### Crystals that contain thorium, mean nearest-neighbour distance and density

This table holds calculated mean nearest-neighbour distance and density for 11 crystals that contain thorium. The method was r2SCAN+D3(BJ)-ATM, and the program was the unnamed code.

| crystal | structure | mean nearest-neighbour distance (Å) | density (g/cm³) |
|---|---|---|---|
| ThGeO4 | I4_1/a | 1.87 | 8.03 |
| Th5Sb3 | P6_3/mcm | 3.18 | 10.41 |
| ThSn | CsCl type | 3.35 | 10.10 |
| ThCu2Si2 | I4/mmm | 2.54 | 8.43 |
| ThP | CsCl type | 3.07 | 9.82 |
| ThBi | CsCl type | 3.40 | 12.14 |
| ThAs | CsCl type | 3.15 | 10.61 |
| Th2In | I4/mcm | 3.21 | 10.54 |
| ThLuAl6 | P-6m2 | 2.82 | 5.98 |
| ThSb | CsCl type | 3.33 | 10.31 |
| Th2Al | I4/mcm | 3.08 | 9.76 |

Broadly, mean nearest-neighbour distance rises with density. The tendency fails for ThAs and ThSn: density 10.61 g/cm³ against 10.10 g/cm³, mean nearest-neighbour distance 3.15 Å against 3.35 Å. The crystal with the higher density, ThAs, has the smaller mean nearest-neighbour distance.